# Density and volume per atom for a set of crystals of space group P4/nmm that contain osmium

This table gives the density and volume per atom of 8 crystals of space group P4/nmm that contain osmium. The figures were calculated, using PBE within VASP. The mean atomic mass is simply read off from the formula of each crystal, not obtained from the calculations.

```
crystal  mean atomic mass (u)  density (g/cm³)  volume per atom (Å³)
Sc2Os                      93             7.73                  20.1
NaOs                      107             8.43                  21.0
ZrFeOs                    112            11.56                  16.1
TbOsB                     120            10.98                  18.1
TmOsH                     120            12.39                  16.1
ZnOsTe                    128            11.13                  19.1
Os                        190            22.03                  14.3
Os2Bi                     196            17.05                  19.1
```

As a general trend, a crystal with a higher density tends to have a smaller volume per atom. The trend does not hold for Os2Bi and ZrFeOs. Although the density of Os2Bi is higher (17.05 g/cm³ against 11.56 g/cm³), its volume per atom of 19.1 Å³ is larger than the 16.1 Å³ of ZrFeOs.

Why is Os2Bi denser than ZrFeOs when its atoms take up more room? Because its atoms are heavier on average, 196 u against 112 u. As density is mean atomic mass over volume per atom, that settles it. For the volume per atom, the extremes are NaOs (21.0 Å³) and Os (14.3 Å³), the former being the largest and the latter the smallest.